### Worked example on point defects in crystals that contain iron: defect formation energy and maximum shift of a host atom

In the table, 11 point defects in crystals that contain iron appear with their defect formation energy and maximum shift of a host atom. Each value was calculated with PET-OMat-S in UPET 0.3.1.

```
crystal    crystal structure                                              defect  defect formation energy (eV)  max. shift of a host atom (Å)
CaFe2As2              I4/mmm                   As interstitial, cell of 26 atoms                         3.839                          0.601
FeNiB2                  C2/m                    N interstitial, cell of 25 atoms                         3.861                          0.317
Zr2Fe                 I4/mcm                   Fe interstitial, cell of 25 atoms                         0.856                          0.267
Fe2CoNi               P4/mmm                        Fe vacancy, cell of 31 atoms                         1.345                          0.188
V2FePd                P4/mmm                        Fe vacancy, cell of 31 atoms                         2.096                          0.181
Zr6Al2Fe               P-62m  Fe-on-Zr antisite (13-fold site), cell of 27 atoms                         1.376                          0.139
BaAl9Fe2              P6/mmm         Al vacancy (10-fold site), cell of 23 atoms                         1.914                          0.089
Fe12PdPt3             I4/mmm          Pt vacancy (site 1 of 2), cell of 31 atoms                         2.607                          0.088
FeNiPt2               P4/mmm                 Fe-on-Pt antisite, cell of 32 atoms                         0.243                          0.051
Fe3Co2Ni                Cmmm                 Fe-on-Co antisite, cell of 24 atoms                         0.048                          0.015
FeCo8Ni3               P-31m   Fe-on-Ni antisite (site 1 of 2), cell of 36 atoms                        -0.105                          0.009
```

When the crystals were compared by maximum shift of a host atom and by defect formation energy, a larger maximum shift of a host atom was mostly matched by a higher defect formation energy. This did not hold for the Fe interstitial in Zr2Fe and the Pt vacancy in Fe12PdPt3. Although the maximum shift of a host atom was larger for the Fe interstitial in Zr2Fe (0.267 Å) than for the Pt vacancy in Fe12PdPt3 (0.088 Å), the defect formation energy of the Fe interstitial in Zr2Fe (0.856 eV) was lower than that of the Pt vacancy in Fe12PdPt3 (2.607 eV). The highest defect formation energy in the table belonged to the N interstitial in FeNiB2, at 3.861 eV, while the Fe-on-Ni antisite in FeCo8Ni3 had the lowest defect formation energy, at -0.105 eV. All defects were taken as neutral. Their energies referred to atoms exchanged with the pure elements.